What follows are the calculated densities of states near the Fermi level of 10 crystals that contain niobium. The method was PBE, and the program was ABINIT. A separate method, PBEsol, was used to relax the structures first. The mean atomic mass is not a computed result. It follows directly from each formula.

| crystal | mean atomic mass (u) | DOS within 0.2 eV of the Fermi level (states/eV per atom) |
|---|---|---|
| NbMoN2 (P4/mmm) | 54.2 | 0.627 |
| TiNbS4 (R-3m) | 44.8 | 0.595 |
| CaNbSnPbO6 (F-43m) | 55.5 | 0.508 |
| NbAl6W (P4/mmm) | 54.8 | 0.401 |
| TiNbAlC (P-6m2) | 44.9 | 0.342 |
| HfNbN2 (P-6m2) | 74.9 | 0.339 |
| NbW2Si6 (Fmmm) | 69.9 | 0.271 |
| TiNbSi4 (F222) | 42.2 | 0.254 |
| TaNbAl6 (Cmmm) | 54.5 | 0.136 |
| TaNbAl6 (P4/mmm) | 54.5 | 0.130 |

Sorting the crystals by mean atomic mass does not sort them by density of states near the Fermi level in any recognisable way. The mean atomic mass of TiNbS4 is 44.8 u, and that of TiNbAlC is 44.9 u. These are nearly the same. The density of states near the Fermi level, 0.595 states/eV per atom against 0.342 states/eV per atom, is clearly not. NbMoN2 has the highest density of states near the Fermi level in the table. The lowest belongs to TaNbAl6 (P4/mmm). Crystals that contain aluminium number 4 here. They have a mean density of states near the Fermi level of 0.252 states/eV per atom, while the others have one of 0.432 states/eV per atom.